Calculated values, r2SCAN in GPAW 26.7.0: change in volume per atom and distance to the site's neighbours for 9 point defects in crystals that contain germanium, one row per crystal.

```json
[
  {"crystal": "TiSiGe", "crystal structure": "Imm2", "defect": "20% Al", "change in volume (%)": 0.261, "mean distance to neighbours (Å)": 2.774},
  {"crystal": "Ni3Ge", "crystal structure": "Cu3Au type", "defect": "25% Ga", "change in volume (%)": 0.074, "mean distance to neighbours (Å)": 2.503},
  {"crystal": "Ti4Co7Ge6", "crystal structure": "Im-3m", "defect": "16.7% Sb", "change in volume (%)": 3.339, "mean distance to neighbours (Å)": 2.499},
  {"crystal": "SiGe2Sn", "crystal structure": "P-4m2", "defect": "12.5% Ga", "change in volume (%)": -1.401, "mean distance to neighbours (Å)": 2.452},
  {"crystal": "Si2Ge", "crystal structure": "P3m1", "defect": "As-doped, cell of 24 atoms", "change in volume (%)": 0.276, "mean distance to neighbours (Å)": 2.449},
  {"crystal": "SiGe", "crystal structure": "R-3m", "defect": "12.5% Al, −1% biaxial strain in the (0001) plane", "change in volume (%)": 0.841, "mean distance to neighbours (Å)": 2.412},
  {"crystal": "Si3Ge2", "crystal structure": "C2/m", "defect": "8.33% Co", "change in volume (%)": -1.635, "mean distance to neighbours (Å)": 2.265},
  {"crystal": "SiGe5C6", "crystal structure": "P31m", "defect": "20% Al", "change in volume (%)": 0.713, "mean distance to neighbours (Å)": 2.009},
  {"crystal": "Cs2GeF6", "crystal structure": "Fm-3m", "defect": "Sn-doped, cell of 36 atoms", "change in volume (%)": 1.581, "mean distance to neighbours (Å)": 1.971}
]
```

I get the smallest distance to the site's neighbours for Sn-doped Cs2GeF6 (1.971 Å) and the largest distance to the site's neighbours for TiSiGe with 20% Al (2.774 Å). I find no clear relation between the change in volume per atom and the distance to the site's neighbours in this table.